## Results for point defects in crystals that contain silicon: maximum atomic spin moment and gap between filled and empty levels

Computed values of the maximum atomic spin moment and gap between filled and empty levels are given for 8 point defects in crystals that contain silicon. We used r2SCAN within the unnamed code. Structural relaxation preceded these calculations and used PBEsol.

```
crystal    crystal structure                                      defect  max. spin moment of an atom (μB)  gap between filled and empty levels (eV)
Si2SnO6                   C2                  In-doped, cell of 36 atoms                               0.1                                     0.000
Si2CO6                    C2                                    12.5% Sb                               0.2                                     1.060
ZrHfSi2O8              I-4m2                Zr vacancy, cell of 47 atoms                               0.3                                     0.000
TiSiO4                    C2                                     4.17% N                               0.5                                     1.272
Si2GeN4                   Pm  Si vacancy (site 2 of 4), cell of 41 atoms                               0.7                                     0.462
SiGe5N8                   Cc  Ge vacancy (site 5 of 5), cell of 27 atoms                               0.7                                     0.526
Si3GeO8                   C2  Si vacancy (site 2 of 2), cell of 47 atoms                               0.7                                     0.771
TiNi4SiO8              F-43m                  Ga-doped, cell of 28 atoms                               1.6                                     0.000
```

No systematic dependence of the maximum atomic spin moment on the gap between filled and empty levels appears in these data.